**Electron affinity, band gap and ionisation energy of films with (010) faces**

Here we look at 12 films with (010) faces. For each of them the table gives the electron affinity, band gap and ionisation energy, calculated with PBEsol in GPAW. These calculations start from structures that had been relaxed with r2SCAN, not with the method used for the values themselves.

```
crystal,crystal structure,film,electron affinity (eV),band gap (eV),ionisation energy (eV)
NaMoO3F(010),P2_1/m,7.4 Å,5.12,2.976,8.1
HfTiO4(010),P2_12_12,7.6 Å,4.02,2.500,6.5
BeCd4Te3Se2(010),Cm,4.3 Å,3.30,2.336,5.6
MgCdHgTe3(010),Imm2,4.6 Å,3.60,1.790,5.4
Cd4TeSeS2(010),Cm,6.4 Å,4.02,1.762,5.8
GaIn3P4(010),Cm,8.1 Å,3.75,1.625,5.4
TiSiO4(010),Cmmm,6.3 Å,6.39,1.298,7.7
Si5Sn(010),Imm2,"5.9 Å, H-capped",3.11,1.134,4.2
Al2Ga2AsP3(010),Cm,9.8 Å,4.43,0.935,5.4
AlGa3As3P(010),Cm,9.9 Å,4.25,0.828,5.1
AlGaInP3(010),Cm,5.9 Å,4.83,0.599,5.4
HgP4(010),P2_1/c,10.4 Å,4.40,0.462,4.9
```

If we compare the ionisation energy with the band gap, we see a general tendency for a higher ionisation energy to come with a larger band gap. An exception is TiSiO4(010). Its ionisation energy (7.7 eV) is higher than that of BeCd4Te3Se2(010) (5.6 eV), while its band gap (1.298 eV) is smaller than that of BeCd4Te3Se2(010) (2.336 eV). AlGaInP3(010) and Si5Sn(010) also go against the tendency. AlGaInP3(010) has the higher ionisation energy of the two, 5.4 eV compared with 4.2 eV, but its band gap of 0.599 eV is smaller than the 1.134 eV of Si5Sn(010). The band gap ranges from 0.462 eV for HgP4(010) to 2.976 eV for NaMoO3F(010).